## Computed volume per atom, Fermi velocity, elastic constant C13 and elastic constant C33 across crystals of space group I4mm

The table lists volume per atom, Fermi velocity, elastic constant C13 and elastic constant C33 for 8 crystals of space group I4mm, calculated with r2SCAN in the unnamed code.

| crystal | volume per atom (Å³) | mean Fermi velocity (×10⁵ m/s) | C13 (GPa) | C33 (GPa) |
|---|---|---|---|---|
| VWGe | 14.4 | 3.7 | 164.48 | 390.69 |
| TaWGe | 16.1 | 5.3 | 157.80 | 413.81 |
| TiAlIr | 14.9 | 2.6 | 149.10 | 196.92 |
| NbVMo | 15.6 | 4.4 | 147.83 | 319.78 |
| TiAlRu | 14.7 | 2.8 | 134.11 | 216.94 |
| TiWGe | 15.5 | 3.5 | 118.75 | 380.95 |
| TiAlCu | 14.3 | 3.3 | 109.38 | 185.37 |
| TiAlAg | 16.3 | 4.2 | 91.09 | 160.60 |

Of all entries, TiAlAg shows the lowest elastic constant C33, 160.60 GPa, and TaWGe the highest elastic constant C33, 413.81 GPa. A higher elastic constant C33 mostly goes with a higher elastic constant C13. Not every pair follows the rule. The elastic constant C33 of TiWGe is higher than that of TiAlIr, 380.95 GPa against 196.92 GPa, yet its elastic constant C13, 118.75 GPa, is lower than that of TiAlIr, 149.10 GPa. The mean elastic constant C33 is 189.96 GPa for the 4 crystals that contain aluminium and 376.31 GPa for all others.